The table lists 9 crystals of space group P6/mmm that contain carbon. For each, it gives the formation energy and volume per atom. All values were calculated with PBE in GPAW 26.7.0.

```
crystal   formation energy (eV/atom)  volume per atom (Å³)
RbC8                         -0.1472                  13.6
LiZnC12                      -0.0449                  13.3
LiMgC12                       0.0148                   8.8
LuYIr6C4                      0.1191                  13.1
SnC6                          0.1504                  17.2
ScC2                          0.3587                   8.4
YZn3C2                        0.6141                  13.1
LaZn3C2                       0.6355                  13.9
ScZn3C2                       0.6766                  12.4
```

There is no clear trend between the volume per atom and the formation energy. High and low values are mixed. The top value of the volume per atom belongs to SnC6: 17.2 Å³. The bottom value belongs to ScC2: 8.4 Å³. Volumes from PBE tend to be a little too large. Densities are then a little too low.